Volume per atom, density of states near the Fermi level and formation energy of crystals that contain sulfur

The table lists the volume per atom, density of states near the Fermi level and formation energy of 7 crystals that contain sulfur, as calculated with rev-vdW-DF2 in VASP 6.6.1.

| crystal | structure | volume per atom (Å³) | DOS within 0.2 eV of the Fermi level (states/eV per atom) | formation energy (eV/atom) |
|---|---|---|---|---|
| ZnCu3S4 | P4mm | 19.1 | 0.4 | -0.09 |
| VP2S6 | R3 | 20.7 | 0.5 | -0.48 |
| VPtS4 | P-3m1 | 18.1 | 0.4 | -0.70 |
| TiReTe2S2 | P3m1 | 22.0 | 0.9 | -0.53 |
| NbTeS | P-6m2 | 22.5 | 1.2 | -0.79 |
| CoSbS3 | P4mm | 19.2 | 0.7 | -0.24 |
| PtSeS | P3m1 | 19.2 | 0.2 | -0.42 |

In most cases, the volume per atom is larger where the density of states near the Fermi level is higher. An exception is formed by ZnCu3S4 and PtSeS: ZnCu3S4 has the higher density of states near the Fermi level (0.4 states/eV per atom against 0.2 states/eV per atom), yet its volume per atom is smaller (19.1 Å³ against 19.2 Å³). With 1.2 states/eV per atom, the density of states near the Fermi level of NbTeS is the highest in the table. That of PtSeS, 0.2 states/eV per atom, is the lowest.